Calculated Poisson's ratio, elastic constant C33 and volume per atom for crystals of space group P3m1

The following table collects the Poisson's ratio, elastic constant C33 and volume per atom for 11 crystals of space group P3m1. Every entry comes from a calculation with PET-MAD-S 1.6 in UPET 0.3.1.

```
crystal     Poisson's ratio  C33 (GPa)  volume per atom (Å³)
Na2InBr2Cl            0.291         35                28.049
Cd4HgTe5              0.343         66                35.303
Hg6Se5S               0.363         81                29.187
CdHg2S3               0.398         82                25.876
Zn5HgTe3S3            0.307        109                25.055
Zn2Cd2SeS3            0.341        118                23.190
Al2GaAs3              0.252        137                22.883
Al3AsP2               0.251        154                21.299
BeHgS2                0.312        183                19.612
GePbC2                0.229        307                15.109
Ta2Nb3VN6             0.200        732                10.495
```

Of all the crystals listed, Ta2Nb3VN6 has the highest elastic constant C33, 732 GPa, while Na2InBr2Cl has the lowest, 35 GPa. Comparing the columns, crystals with a larger volume per atom mostly have a lower elastic constant C33. A departure from this is found for Cd4HgTe5 and Na2InBr2Cl. Although the volume per atom of Cd4HgTe5 is larger (35.303 Å³ versus 28.049 Å³), its elastic constant C33 is higher (66 GPa versus 35 GPa).